**Density of states near the Fermi level and maximum atomic spin moment for a set of crystals with the rock-salt structure**

For 10 crystals with the rock-salt structure, the density of states near the Fermi level and maximum atomic spin moment were calculated with PBEsol using PySCF and are given below.

| crystal | DOS within 0.2 eV of the Fermi level (states/eV per atom) | max. spin moment of an atom (μB) |
|---|---|---|
| GdN | 0.053 | 7.133 |
| EuSe | 0.230 | 7.031 |
| EuO | 0.482 | 7.113 |
| HoAs | 6.960 | 3.879 |
| GdP | 0.126 | 7.062 |
| SmBi | 1.606 | 5.705 |
| MnO | 0.463 | 4.546 |
| TbBi | 3.528 | 6.494 |
| ErP | 7.041 | 2.805 |
| PrO | 4.161 | 2.718 |

Values of maximum atomic spin moment extend from 2.718 μB, calculated for PrO, up to 7.133 μB, calculated for GdN. A general tendency is observed for the maximum atomic spin moment to fall as the density of states near the Fermi level rises. One departure is seen for EuO, whose density of states near the Fermi level of 0.482 states/eV per atom is higher than the 0.230 states/eV per atom of EuSe, while its maximum atomic spin moment of 7.113 μB is larger than the 7.031 μB of EuSe.